## Values of elastic constant C44, density of states near the Fermi level and Debye temperature in a set of crystals that contain boron

The table lists the elastic constant C44, density of states near the Fermi level and Debye temperature of 7 crystals that contain boron, calculated with rev-vdW-DF2 in CP2K.

| crystal | C44 (GPa) | DOS within 0.2 eV of the Fermi level (states/eV per atom) | elastic Debye temperature (K) |
|---|---|---|---|
| YB2 (P6/mmm) | 165.0 | 0.3 | 781 |
| TaB2 (P6/mmm) | 214.9 | 0.3 | 633 |
| TiB2 (P6/mmm) | 261.6 | 0.1 | 1209 |
| ScB2 (P6/mmm) | 187.5 | 0.3 | 1104 |
| InBSbN (P3m1) | 26.1 | 0.1 | 335 |
| MoB2 (P6/mmm) | 148.4 | 0.5 | 765 |
| NbB2 (P6/mmm) | 217.5 | 0.3 | 848 |

TiB2 has the highest elastic constant C44 (261.6 GPa) and InBSbN the lowest elastic constant C44 (26.1 GPa). Across the table, a higher Debye temperature and a higher elastic constant C44 generally occur together. Compared with TaB2, YB2 has a higher Debye temperature (781 K versus 633 K) and yet a lower elastic constant C44 (165.0 GPa versus 214.9 GPa).